Films that contain carbon and their calculated band gap, ionisation energy and electron affinity

The following table summarises the band gap, ionisation energy and electron affinity of 9 films that contain carbon, each calculated with PBEsol as implemented in GPAW 26.7.0. Before these calculations, the structures were relaxed with a different method, PBE.

| crystal | crystal structure | film | band gap (eV) | ionisation energy (eV) | electron affinity (eV) |
|---|---|---|---|---|---|
| CaBe2CS(11-20) | P3m1 | 6.9 Å | 2.0 | 3.543 | 1.6 |
| Al4SiC2(11-20) | – | 7 Å, Si at the surface | 0.3 | 4.142 | 3.9 |
| SiGe2Sn3C6(010) | Cm | 15.3 Å | 0.4 | 5.061 | 4.6 |
| Si2GeC(11-20) | R3m | 3.4 Å | 0.6 | 4.868 | 4.2 |
| ZrSiC2(010) | Pmc2_1 | 6.2 Å | 0.2 | 3.865 | 3.7 |
| HfC(110) | zinc blende | 7.1 Å | 0.3 | 3.391 | 3.1 |
| VTlC2(11-20) | R3m | 7.0 Å | 0.2 | 3.853 | 3.6 |
| MgC2(001) | I4/mmm | 8.4 Å | 2.8 | 6.846 | 4.1 |
| SiC(10-10) | P6_3mc | 8.0 Å, H-capped | 2.6 | 4.998 | 2.4 |

In most cases, a larger electron affinity goes together with a higher ionisation energy. ZrSiC2(010) is an exception to this trend: its electron affinity is larger than that of SiC(10-10) (3.7 eV against 2.4 eV), yet its ionisation energy is lower (3.865 eV against 4.998 eV). Among the crystals in the table, SiGe2Sn3C6(010) has the largest electron affinity (4.6 eV) and CaBe2CS(11-20) has the smallest electron affinity (1.6 eV).